### Table of maximum zone-centre phonon frequency without LO shift and Debye temperature for crystals of four elements

This report covers 6 crystals of four elements. For each of them I calculated the maximum zone-centre phonon frequency without LO shift and Debye temperature with SevenNet-l3i5 in SevenNet 0.13.0, and the table gives the values. Some of these crystals exist only on paper, and calculations of this kind cannot show whether each of them can be made.

| crystal | max. phonon at Γ, no LO shift (cm⁻¹) | elastic Debye temperature (K) |
|---|---|---|
| RbLaRu2O6 (P4/mmm) | 531 | 438 |
| LiScTaS4 (P2/m) | 344 | 278 |
| Ti4TaAlGa4 (C2/m) | 311 | 276 |
| Hf3V3Al6C10 (P-3m1) | 854 | 636 |
| GaBiTeO6 (P312) | 667 | 400 |
| Ni6Ir2Si3Ge (Pm) | 420 | 296 |

On the whole, a higher maximum zone-centre phonon frequency without LO shift is mostly found in the crystals whose Debye temperature is higher. The trend does not hold for RbLaRu2O6 and GaBiTeO6. Although the Debye temperature of RbLaRu2O6 is higher (438 K compared with 400 K), its maximum zone-centre phonon frequency without LO shift of 531 cm⁻¹ is lower than the 667 cm⁻¹ of GaBiTeO6. Hf3V3Al6C10 comes out with the highest Debye temperature in the table, 636 K, while the lowest Debye temperature, 276 K, belongs to Ti4TaAlGa4.